The following values of Poisson's ratio and elastic constant C44 were calculated for 13 crystals of space group I-4m2 with GFN1-xTB, using tblite. No calculation is involved in the mean atomic mass, which is determined by the formula.

\begin{tabular}{lrrr}
\hline
crystal & Poisson's ratio & C44 (GPa) & mean atomic mass (u) \\
\hline
Si2GeSn3 & 0.3520 & 26.39 & 81 \\
Al2In3P5 & 0.3233 & 35.92 & 55 \\
Al2InP3 & 0.3061 & 39.92 & 44 \\
Si4Ge5Pb & 0.3049 & 36.15 & 68 \\
Si4Ge5Sn & 0.3036 & 39.23 & 59 \\
AlGa4SbAs4 & 0.3025 & 33.05 & 73 \\
Al3As2P & 0.3004 & 41.22 & 44 \\
AlGa4As4N & 0.2978 & 35.60 & 62 \\
Ge4C & 0.2929 & 44.90 & 61 \\
Al3AsP2 & 0.2845 & 45.49 & 36 \\
Be4CdTe5 & 0.2715 & 45.11 & 79 \\
Si4PbC5 & 0.2380 & 140.21 & 38 \\
Si4GeC5 & 0.2264 & 167.38 & 25 \\
\hline
\end{tabular}

At 167.38 GPa, the elastic constant C44 of Si4GeC5 is the highest in the set. That of Si2GeSn3, 26.39 GPa, is the lowest. In most cases, a higher elastic constant C44 goes with a lower Poisson's ratio.

The tendency does not hold for Al2InP3 and AlGa4As4N. The elastic constant C44 of Al2InP3 is higher, 39.92 GPa against 35.60 GPa, but its Poisson's ratio, 0.3061, is higher than that of AlGa4As4N, 0.2978. Likewise, Al2In3P5 has a higher elastic constant C44 than AlGa4SbAs4 (35.92 GPa and 33.05 GPa, respectively), while the Poisson's ratio of Al2In3P5 (0.3233) is higher than that of AlGa4SbAs4 (0.3025). Crystals that contain carbon, 3 in number, average an elastic constant C44 of 117.50 GPa. The rest average 37.81 GPa.